For 11 films that contain copper, the density of states near the Fermi level and mean nearest-neighbour distance were calculated with PBE using Quantum ESPRESSO 7.5 and are given below.

| crystal | crystal structure | film | DOS within 0.2 eV of the Fermi level (states/eV per atom) | mean nearest-neighbour distance (Å) |
|---|---|---|---|---|
| Al3CuPt(11-20) | P3m1 | 8.5 Å | 0.31 | 2.499 |
| Zn3Cu(0001) | P6_3/mmc | 6.4 Å | 0.36 | 2.694 |
| Cu3Sn(0001) | P6_3/mmc | 10.8 Å | 0.40 | 2.641 |
| Al2NiCu(110) | P4/mmm | 8.2 Å | 0.42 | 2.491 |
| Al5Ni3Cu2(110) | P4/mmm | 4.1 Å | 0.43 | 2.480 |
| AlCu(11-20) | WC type | 5.6 Å | 0.43 | 2.474 |
| AlCu3(100) | Pmmn | 6.4 Å | 0.44 | 2.593 |
| Al3Cu2(10-10) | P-3m1 | 3.6 Å | 0.57 | 2.504 |
| CuAuSn2(001) | Pnnm | 4.4 Å | 0.57 | 2.681 |
| Al2CoCu(110) | Cmme | 6.4 Å | 0.66 | 2.451 |
| AlCu2Ru2(001) | – | 7 Å, Cu at the surface | 1.14 | 2.588 |

A plot of the mean nearest-neighbour distance against the density of states near the Fermi level would show no clear trend for this set. The mean nearest-neighbour distance ranges from 2.451 Å for Al2CoCu(110) to 2.694 Å for Zn3Cu(0001).